### Crystals of space group R-3: formation energy, density, maximum zone-centre phonon frequency without LO shift and minimum optical phonon frequency

The table lists the formation energy, density, maximum zone-centre phonon frequency without LO shift and minimum optical phonon frequency of 10 crystals of space group R-3, calculated with r2SCAN+rVV10 in the unnamed code.

```
crystal,formation energy (eV/atom),density (g/cm³),"max. phonon at Γ, no LO shift (cm⁻¹)",min. optical phonon at Γ (cm⁻¹)
Ba2LaTaO6,-3.4370,7.2,793.2,34
Ba2TaBiO6,-2.8367,8.1,784.0,24
La2MnCdO6,-2.8495,7.0,686.0,85
La2HfPbO6,-3.1931,7.9,668.3,72
La2TiPbO6,-3.0934,7.1,661.3,60
La2ZrPbO6,-3.1679,6.9,654.6,71
ScInO3,-2.8855,5.7,638.3,145
La2SnPbO6,-2.6425,7.4,619.3,83
Li2ReCl6,-1.4452,3.6,353.0,92
Ag2ReCl6,-0.8253,5.0,349.7,17
```

The highest density in the table belongs to Ba2TaBiO6, 8.1 g/cm³, the lowest to Li2ReCl6, 3.6 g/cm³. As a rule, where the maximum zone-centre phonon frequency without LO shift is higher, the density is higher too.

Exceptions exist. For La2MnCdO6, the maximum zone-centre phonon frequency without LO shift is 686.0 cm⁻¹ and the density 7.0 g/cm³, for La2SnPbO6 they are 619.3 cm⁻¹ and 7.4 g/cm³, so the maximum zone-centre phonon frequency without LO shift of La2MnCdO6 is higher while its density is lower. The tendency also fails for Ba2LaTaO6 and La2HfPbO6: with 793.2 cm⁻¹ against 668.3 cm⁻¹, Ba2LaTaO6 has a higher maximum zone-centre phonon frequency without LO shift, while its density of 7.2 g/cm³ is lower than La2HfPbO6's 7.9 g/cm³. The 6 crystals that contain lanthanum have a mean density of 7.2 g/cm³, the others one of 5.6 g/cm³. Whether each of these crystals can actually be made is not shown by such calculations, and some are known only on paper.